Crystals that contain barium compared by density, minimum direct gap and volume per atom

We calculated the density, minimum direct gap and volume per atom of 13 crystals that contain barium with PBEsol in VASP 6.6.1, and the results are listed below.

```
crystal              density (g/cm³)  minimum direct gap (eV)  volume per atom (Å³)
BaSc2ZrO6 (I-42m)               5.40                      3.0                  12.8
BaTiSnPbO6 (I-4)                7.75                      2.9                  13.0
Ba3P6N8O6 (P-3)                 4.46                      4.6                  13.1
Ba3Ta2ZnO9 (P-3m1)              8.03                      3.6                  13.6
Ba2CaMoO6 (I4/m)                5.81                      2.3                  14.5
Ba2CaMoO6 (Fm-3m)               5.75                      2.2                  14.6
BaSrO4 (Cmmm)                   5.34                      2.4                  15.0
BaGeCO (P3m1)                   5.72                      1.1                  17.3
BaMg2AsP (P3m1)                 3.81                      1.7                  25.4
BaAg2Se2 (P-3m1)                6.63                      0.5                  25.6
BaLiBi (P6_3/mmc)               6.09                      0.6                  32.1
Ba10As5Br4Cl (R-3m)             4.69                      1.0                  37.2
Cs2BaSnBr5Cl (Amm2)             3.72                      1.9                  42.7
```

The minimum direct gap ranges from 0.5 eV for BaAg2Se2 up to 4.6 eV for Ba3P6N8O6. The minimum direct gap and the volume per atom mostly pull in opposite directions here: a larger minimum direct gap usually comes with a smaller volume per atom. Not every crystal fits, though. Cs2BaSnBr5Cl has a larger minimum direct gap than BaAg2Se2 (1.9 eV against 0.5 eV), yet a larger volume per atom (42.7 Å³ against 25.6 Å³). On average, the minimum direct gap is 2.8 eV for the 8 crystals that contain oxygen and 1.1 eV for the rest.